### The Young's modulus, bulk modulus and formation energy of crystals that contain niobium as calculated

Listed here are the Young's modulus, bulk modulus and formation energy of 14 crystals that contain niobium, each value calculated with PET-OMAD-S in UPET.

| crystal | structure | Young's modulus (GPa) | bulk modulus (GPa) | formation energy (eV/atom) |
|---|---|---|---|---|
| Hf3Nb2N5 | C2/m | 351.07 | 253 | -1.6530 |
| Zr2HfNb2N5 | R3m | 354.84 | 258 | -1.6524 |
| TiNb2N3 | Cmcm | 393.85 | 281 | -1.5275 |
| Zr2NbCN2 | P3m1 | 365.60 | 247 | -1.4868 |
| TaNb2CN2 | P-6m2 | 433.42 | 290 | -1.0321 |
| Nb3CN2 | C2/m | 343.14 | 288 | -1.0197 |
| Ta2NbB6 | R-3m | 452.56 | 264 | -0.7458 |
| NbWSi4 | Cmme | 326.17 | 185 | -0.5043 |
| TaNbWMoAs8 | Cm | 201.40 | 139 | -0.3861 |
| Ti6TaNb5Al12 | I4mm | 146.54 | 123 | -0.3326 |
| Nb4C5 | I4/m | 405.37 | 234 | -0.0817 |
| TaNbW2 | C2/c | 181.71 | 225 | -0.0340 |
| TaNb | P2_1/m | 65.53 | 161 | -0.0006 |
| NbSiGeC | P3m1 | 132.00 | 122 | 0.1431 |

In most pairs of crystals, the one with the higher formation energy has the lower bulk modulus. One deviation concerns TaNb2CN2 and Hf3Nb2N5: with -1.0321 eV/atom against -1.6530 eV/atom, TaNb2CN2 has the higher formation energy, yet its bulk modulus, 290 GPa, is higher than the 253 GPa of Hf3Nb2N5. The tendency likewise fails for Nb3CN2 and Zr2HfNb2N5. With -1.0197 eV/atom, Nb3CN2 has the higher formation energy of the two (Zr2HfNb2N5: -1.6524 eV/atom), and still its bulk modulus of 288 GPa is higher than the 258 GPa of Zr2HfNb2N5.